None of the numbers in this table were measured. They are the maximum atomic spin moment and maximum gap near the Fermi level of 12 nitrogen vacancies, computed with r2SCAN in the unnamed plane-wave code. Before these calculations, each structure was relaxed with another method, PBEsol.

\begin{tabular}{lrrrr}
\hline
crystal & crystal structure & defect & max. spin moment of an atom (μB) & max. gap near the Fermi level (eV) \\
\hline
MgSiN2 & Pna2\_1 & N vacancy (site 1 of 2), cell of 31 atoms & 0.071 & 1.777 \\
Si3N4 & I-43d & N vacancy, cell of 55 atoms & 0.050 & 2.340 \\
Ge3Sn3N8 & C2 & N vacancy (site 3 of 4), cell of 27 atoms & 0.089 & 0.476 \\
Si2Ge3SnN8 & Pm & N vacancy (site 2 of 8), cell of 27 atoms & 0.082 & 0.587 \\
GaAlN2 & P-4m2 & N vacancy, cell of 31 atoms & 0.068 & 2.381 \\
TiSiN2O & Cc & N vacancy (next to 2 Si and 1 Ti), cell of 29 atoms & 0.292 & 1.692 \\
Al2GaN3 & Cmc2\_1 & N vacancy (site 3 of 3), cell of 47 atoms & 0.045 & 2.492 \\
AlN & – & N vacancy, sheet, cell of 31 atoms & 0.011 & 2.738 \\
Al3GaIn2N6 & Cm & N vacancy (next to 3 Al and 1 Ga), cell of 35 atoms & 0.057 & 1.801 \\
ZrHf2Si3N8 & P1 & N vacancy (site 8 of 8), cell of 27 atoms & 0.099 & 1.200 \\
ZrHf2Sn3N8 & P1 & N vacancy (site 5 of 8), cell of 27 atoms & 0.097 & 0.627 \\
TaNbAl2N4O2 & P1 & N vacancy (site 1 of 4), cell of 29 atoms & 0.143 & 1.513 \\
\hline
\end{tabular}

The largest maximum gap near the Fermi level belongs to the N vacancy in AlN (2.738 eV), while the N vacancy in Ge3Sn3N8 has the smallest (0.476 eV). Crystals with a larger maximum gap near the Fermi level tend to have a smaller maximum atomic spin moment. The tendency does not hold everywhere. Compared with the N vacancy in Ge3Sn3N8, the N vacancy in TiSiN2O has a larger maximum gap near the Fermi level (1.692 eV against 0.476 eV) but a larger maximum atomic spin moment (0.292 μB against 0.089 μB). Of the crystals in the table, 3 contain tin. Their mean maximum gap near the Fermi level is 0.563 eV, against 1.993 eV for the others.